A comparison of work function and maximum atomic spin moment across films that contain manganese

For 11 films that contain manganese, we collect here the work function and maximum atomic spin moment as obtained from LDA calculations carried out in SIESTA. The crystal structures entering these calculations had been relaxed with PBEsol in a prior step.

```
crystal        crystal structure                     film  work function (eV)  max. spin moment of an atom (μB)
MnFe2Ni3(001)               P2/m                   12.2 Å               4.945                               2.8
MnAlCo2(110)                   –  10 Å, Al at the surface               4.841                               3.0
MnAlNi2(110)             Heusler                    8.1 Å               4.734                               3.7
MnFeNi2(110)                Pmmm                    4.0 Å               4.637                               3.6
MnSi(001)                  P2_13                    9.0 Å               4.367                               2.8
Mn2ZnAl(110)              P4/mmm                    3.8 Å               4.275                               3.3
NbMn(010)                   Cmmm                   13.4 Å               4.264                               1.3
MnCoAs(100)                 Pmm2                    8.8 Å               4.199                               3.5
CsMn2P2(101)              I4/mmm                    3.6 Å               3.996                               3.0
KMnFeAs2(110)               Cmme                    4.9 Å               3.813                               2.6
CaMnZn2(100)              P4/nmm                    4.0 Å               1.970                               3.3
```

Among these crystals, MnAlNi2(110) has the largest maximum atomic spin moment, at 3.7 μB, while NbMn(010) has the smallest, at 1.3 μB. Within this table, the maximum atomic spin moment and the work function show no clear relation to each other.